Using VASP with r2SCAN, we calculated the maximum gap near the Fermi level and distance to the site's neighbours of 14 point defects in crystals that contain tellurium. The table summarizes the values.

| crystal | crystal structure | defect | max. gap near the Fermi level (eV) | mean distance to neighbours (Å) |
|---|---|---|---|---|
| Cd3Hg2Te5 | I-4m2 | 20% As | 0.26 | 2.640 |
| Cd3TeSeS | P3m1 | Br-doped, cell of 36 atoms | 0.35 | 2.955 |
| PtTe2 | – | 7.14% P, sheet | 0.35 | 2.384 |
| GePbTeS | R3m | 25% As | 0.48 | 2.559 |
| CdHg5Te6 | P1 | 8.33% Bi | 0.56 | 2.945 |
| Sn2Pb4Te5Se | P3m1 | Au-doped, cell of 36 atoms | 0.59 | 3.129 |
| Sb4Te3Se3 | – | Pb-doped, sheet, cell of 20 atoms | 0.66 | 3.063 |
| CrIn2TeO8 | Cmmm | Br-doped, cell of 24 atoms | 0.83 | 2.321 |
| Sb2Te3 | – | Bi-doped, sheet, cell of 35 atoms | 0.83 | 3.004 |
| Cd4TeSe2S | Pmm2 | 12.5% P | 0.87 | 2.502 |
| PbPTe3 | – | As-doped, sheet, cell of 30 atoms | 1.19 | 2.540 |
| AlGaTeS2 | Imm2 | I-doped, cell of 30 atoms | 1.66 | 2.648 |
| Mg3ZnTe4 | P-43m | I-doped, cell of 32 atoms | 2.34 | 3.102 |
| NaLiGeTeO6 | R3 | In-doped, cell of 40 atoms | 3.40 | 2.139 |

In this table, the distance to the site's neighbours and the maximum gap near the Fermi level show no clear relation to each other. The 4 crystals that contain selenium have a mean distance to the site's neighbours of 2.912 Å. For the others, the mean is 2.628 Å.

At the upper end of the distance to the site's neighbours values is Au-doped Sn2Pb4Te5Se, with 3.129 Å. At the lower end is In-doped NaLiGeTeO6, with 2.139 Å. The distance to the site's neighbours of Pb-doped Sb4Te3Se3 (3.063 Å) is close to that of I-doped Mg3ZnTe4 (3.102 Å), but the maximum gap near the Fermi level is clearly different, at 0.66 eV against 2.34 eV.